I ran 11 point defects in crystals that contain silicon through Quantum ESPRESSO at the PBE level. The table gives their density of states near the Fermi level and distance to the site's neighbours.

| crystal | crystal structure | defect | DOS within 0.4 eV of the Fermi level (states/eV per atom) | mean distance to neighbours (Å) |
|---|---|---|---|---|
| Si5Ge3Sn2 | R3m | 20% Mn | 0.35 | 2.366 |
| TaSi2 | P6_422 | 16.7% Ge | 0.30 | 2.887 |
| TiCoNiSi3 | R3m | Mo-doped, −1% biaxial strain in the (0001) plane, cell of 24 atoms | 0.26 | 2.596 |
| WSi2 | I4/mmm | 20% V | 0.23 | 2.584 |
| SiGeSn | P3m1 | 25% Ga | 0.19 | 2.513 |
| FeRu2Si | Heusler | Pd-doped, cell of 32 atoms | 0.66 | 2.606 |
| HfSi5Ge2C4 | Pmm2 | 25% N | 0.26 | 1.950 |
| Cr3Si | Pm-3n | 12.5% Ga | 0.70 | 2.556 |
| LaFeSi | P4/nmm | Mn-doped, cell of 24 atoms | 0.88 | 2.405 |
| Ti4Si7Ge | C2 | 7.14% Al | 0.41 | 2.861 |
| ZrTaSi2 | R-3m | Ti-doped, cell of 28 atoms | 0.52 | 2.581 |

Of all these crystals, Mn-doped LaFeSi has the highest density of states near the Fermi level and SiGeSn with 25% Ga the lowest. The values are 0.88 states/eV per atom and 0.19 states/eV per atom. There is no clear trend between density of states near the Fermi level and distance to the site's neighbours in these crystals. I split the table. The 4 crystals that contain germanium average 0.30 states/eV per atom in density of states near the Fermi level. The remaining ones average 0.51 states/eV per atom.